Here are Debye temperatures for 14 crystals that contain copper. The calculations used SevenNet-0+D3(BJ) and were carried out in SevenNet 0.13.0. Unlike the other columns, the mean atomic mass needs no calculation. It is fixed by the formula.

| crystal | structure | mean atomic mass (u) | elastic Debye temperature (K) |
|---|---|---|---|
| In2CuAgS4 | Ama2 | 66.2 | 182.6 |
| In4Cu3AgS8 | C2 | 63.4 | 205.9 |
| Y2Cu3BiO6 | C2/m | 56.1 | 248.0 |
| La2YCu3O6 | C2/m | 54.4 | 267.1 |
| LiTa2CuO6 | R-3 | 52.8 | 449.8 |
| GaCuS2 | Amm2 | 49.3 | 261.9 |
| GaInCu2O4 | Pmma | 47.0 | 348.9 |
| GaInCu2O4 | P-3m1 | 47.0 | 317.7 |
| CuBSeS | I2_12_12_1 | 46.3 | 337.1 |
| ScInCu2O4 | C2/m | 43.9 | 332.4 |
| AlInCu2O4 | Imm2 | 41.6 | 402.2 |
| Nb4Cu2O11 | C2/m | 39.7 | 241.4 |
| AlGaCu2O4 | P-3m1 | 36.0 | 484.0 |
| ScAlCu2O4 | C2/m | 32.9 | 498.7 |

The Debye temperature ranges from 182.6 K for In2CuAgS4 to 498.7 K for ScAlCu2O4. A higher mean atomic mass tends to go with a lower Debye temperature. LiTa2CuO6 and Nb4Cu2O11 are one exception to this. The mean atomic mass of LiTa2CuO6 is higher (52.8 u against 39.7 u). Its Debye temperature is higher (449.8 K against 241.4 K). The mean Debye temperature is 461.6 K for the 3 crystals that contain aluminium. For the remaining crystals it is 290.3 K.